Table: volume per atom and Fermi velocity of crystals of space group R-3m

This entry records the volume per atom and Fermi velocity of 11 crystals of space group R-3m. The values came from WC calculations run in SIESTA.

| crystal | volume per atom (Å³) | mean Fermi velocity (×10⁵ m/s) |
|---|---|---|
| InCu | 17.52 | 11.9 |
| LiPd | 13.55 | 7.5 |
| ZnNi | 11.61 | 4.3 |
| CoCu | 10.96 | 3.5 |
| V2AlC | 12.07 | 2.5 |
| HgPSe2 | 21.56 | 7.6 |
| HfSn | 21.90 | 5.6 |
| HgAsSe2 | 22.90 | 7.7 |
| HgSbSe2 | 25.26 | 7.3 |
| NiRu | 12.13 | 3.7 |
| NiCu2Ag | 12.53 | 5.4 |

The highest Fermi velocity in the table was found for InCu, at 11.9 ×10⁵ m/s. The lowest Fermi velocity was that of V2AlC, at 2.5 ×10⁵ m/s. The table showed a tendency for the Fermi velocity to be higher in crystals whose volume per atom was larger.

Against this tendency, the Fermi velocity of HgSbSe2 (7.3 ×10⁵ m/s) was lower than that of InCu (11.9 ×10⁵ m/s), even though HgSbSe2 had the larger volume per atom (25.26 Å³ against 17.52 Å³). Series: HgPSe2 7.6 ×10⁵ m/s, HgAsSe2 7.7 ×10⁵ m/s, HgSbSe2 7.3 ×10⁵ m/s. Down the group, the Fermi velocity neither rose nor fell all the way.